**Calculated maximum shift of a host atom and defect formation energy of nickel vacancies**

Calculations with PBE in VASP 6.6.1 were carried out for 10 nickel vacancies. The table gives the resulting maximum shift of a host atom and defect formation energy.

```
crystal,crystal structure,defect,max. shift of a host atom (Å),defect formation energy (eV)
Fe2Ni3Pt3,P-4m2,"Ni vacancy (next to 4 Fe, 4 Ni and 4 Pt), cell of 31 atoms",0.04,1.57
InNi6As,P4/mmm,"Ni vacancy (next to 4 As and 8 Ni), cell of 31 atoms",0.05,0.62
ZnNi,P4/mmm,"Ni vacancy, cell of 31 atoms",0.06,0.96
Zn3Ni2Si,Fd-3m,"Ni vacancy, cell of 23 atoms",0.06,1.43
FeNiN,P4/mmm,"Ni vacancy, cell of 23 atoms",0.08,0.90
CoNiSi4,R-3m,"Ni vacancy, cell of 23 atoms",0.09,2.67
NiB,Cmcm,"Ni vacancy, cell of 23 atoms",0.09,1.24
GaNi6Sn,P-6m2,"Ni vacancy (site 1 of 2), cell of 23 atoms",0.10,0.96
CoNi2Si6,P-3m1,"Ni vacancy, cell of 35 atoms",0.14,2.45
Al5Ni2,P6_3/mmc,"Ni vacancy (9-fold site), cell of 27 atoms",0.15,0.30
```

No clear relation between the maximum shift of a host atom and the defect formation energy can be seen in this table. Of the crystals in the table, the Ni vacancy in Al5Ni2 has the largest maximum shift of a host atom at 0.15 Å, and the Ni vacancy in Fe2Ni3Pt3 the smallest at 0.04 Å. All defects are treated as neutral, and their energies refer to atoms exchanged with the pure elements.